Calculations with PBE+D3 in VASP 6.6.1 gave the band gaps listed here. The table holds 15 crystals that contain indium. The crystal structures were relaxed beforehand with PBE. Mean atomic mass comes from the formula alone. No calculation is needed.

```
crystal            mean atomic mass (u)  band gap (eV)
InAg6Bi (Pmm2)                      121            0.0
In6Sb3As2P (P31m)                   103            0.0
GaIn5As6 (Cm)                        91            0.0
Al2In2Sb3As (R3m)                    90            0.0
InCuSe2 (I-42d)                      84            0.0
AlGaIn2Se6 (Cm)                      80            0.5
LiIn2CuSe4 (I-4)                     77            0.4
InS (Pnnm)                           73            1.5
AlGaIn3As3N2 (Cm)                    69            0.0
Al3InSb2P2 (Cm)                      63            0.8
AlGaIn2S6 (Cm)                       52            1.2
AlGaIn2O6 (R3)                       42            2.0
AlGaIn2O6 (Cm)                       42            1.4
Ga3InO6 (R3)                         42            1.9
Al3GaIn4O12 (R3)                     40            2.1
```

The band gap falls down the group in AlGaIn2O6 (Cm) 1.4 eV, AlGaIn2S6 1.2 eV, AlGaIn2Se6 0.5 eV. There is no step where it rises. There is a tendency here. A larger band gap mostly means a lower mean atomic mass. Compare AlGaIn2Se6 with AlGaIn3As3N2. AlGaIn2Se6 has the larger band gap: 0.5 eV against 0.0 eV. Its mean atomic mass is higher, though: 80 u against 69 u. 4 crystals here contain oxygen. Their mean band gap is 1.9 eV. For the others, it is 0.4 eV.